Results for zinc-doped crystals that contain nitrogen: maximum gap near the Fermi level, substitution energy, distance to the site's neighbours and change in volume per atom

Calculated maximum gap near the Fermi level, substitution energy, distance to the site's neighbours and change in volume per atom are given for 10 zinc-doped crystals that contain nitrogen. The calculations used PBEsol and were run in VASP 6.6.1.

```
crystal     crystal structure                      defect  max. gap near the Fermi level (eV)  substitution energy (eV)  mean distance to neighbours (Å)  change in volume (%)
Al3B5N8                    Cm  Zn-doped, cell of 32 atoms                                 2.7                     3.850                             1.90                  0.04
ScAl3In2N6               P3m1  Zn-doped, cell of 36 atoms                                 0.8                     0.665                             1.98                 -1.76
AlGa2In3N6               P3m1  Zn-doped, cell of 36 atoms                                 0.4                     0.858                             1.99                 -1.68
GaAl3N4                 P-43m  Zn-doped, cell of 32 atoms                                 3.0                     4.414                             2.00                  0.82
Al2GaIn3N6               P3m1  Zn-doped, cell of 36 atoms                                 0.5                     0.552                             2.01                 -2.09
LiH2N                     I-4  Zn-doped, cell of 32 atoms                                 2.6                     2.493                             2.04                 11.19
Mg2SiSnN4                 I-4  Zn-doped, cell of 32 atoms                                 2.0                     1.442                             2.05                 -0.54
Sc2InN3                  Amm2  Zn-doped, cell of 24 atoms                                 1.2                     0.841                             2.15                 -1.91
Sc3InN4                  R-3m  Zn-doped, cell of 32 atoms                                 0.7                     0.880                             2.29                 -1.21
Sc3In2N5                 C2/m  Zn-doped, cell of 30 atoms                                 1.2                     1.001                             2.29                 -1.21
```

In these data the maximum gap near the Fermi level is not a useful indicator of the distance to the site's neighbours. The 5 crystals that contain aluminium have a mean distance to the site's neighbours of 1.98 Å. For the others the mean is 2.16 Å.

The defects carry no charge, and the atoms added or removed are exchanged with the pure elements.